### Table of elastic constant C12 and minimum optical phonon frequency for crystals that contain indium

Calculations with LDA, performed in CP2K 2026.2, yield the elastic constant C12 and minimum optical phonon frequency of the 13 crystals that contain indium listed below.

```
crystal   structure  C12 (GPa)  min. optical phonon at Γ (cm⁻¹)
GaIn3Sb4      P-43m      37.46                               39
GaInSb2       P-4m2      23.01                               41
Ga3InS4        P3m1      31.63                               21
In2SeS          R3m      26.24                               43
GaInSe3         R32      68.82                               47
In2PBr          R3m      24.15                               25
GaInTeSe       P3m1      23.95                               18
In2AsP         P3m1      48.07                               44
InTe       P6_3/mmc      18.47                               15
GaInSbAs       P3m1      40.78                               39
In2SeS        P-3m1      25.85                               19
GaInN2         P3m1     112.96                              106
In4Sb3P       P-4m2      25.22                               35
```

A higher minimum optical phonon frequency goes, as a rule, with a higher elastic constant C12. An exception is GaInSb2 compared with Ga3InS4. Although GaInSb2 has the higher minimum optical phonon frequency, 41 cm⁻¹ against 21 cm⁻¹, its elastic constant C12 of 23.01 GPa is lower than the 31.63 GPa of Ga3InS4. The highest minimum optical phonon frequency in the table belongs to GaInN2, with 106 cm⁻¹, and the lowest to InTe, with 15 cm⁻¹.